Calculated band gap and volume per atom for crystals that contain hydrogen

Calculated values of the band gap and volume per atom are reported for 12 crystals that contain hydrogen. All calculations were performed with Quantum ESPRESSO at the PBEsol level.

```
crystal          structure  band gap (eV)  volume per atom (Å³)
KHS                 P2_1/m          3.247                22.116
K3TeH                Pm-3m          2.949                29.172
RbNaH2O2                Pm          2.574                15.742
Cs3TeH               Pm-3m          2.155                38.492
LiSrH3    cubic perovskite          1.621                10.545
Ca2PH                 P3m1          1.484                23.780
VGeH                 P-6m2          0.000                10.233
CoH3             ReO3 type          0.000                 7.432
LiNiH2              P4/mmm          0.000                 6.189
VPbH8                 Amm2          0.000                 8.341
BH3              ReO3 type          0.000                 5.482
LiCdH2              P4/mmm          0.000                11.487
```

A broad positive correlation between band gap and volume per atom is observed, with a larger band gap mostly going together with a larger volume per atom. An exception is provided by KHS and Cs3TeH: KHS has the larger band gap (3.247 eV against 2.155 eV), yet its volume per atom is smaller (22.116 Å³ against 38.492 Å³). With 38.492 Å³, the volume per atom of Cs3TeH is the largest in the set. The smallest volume per atom, 5.482 Å³, is calculated for BH3.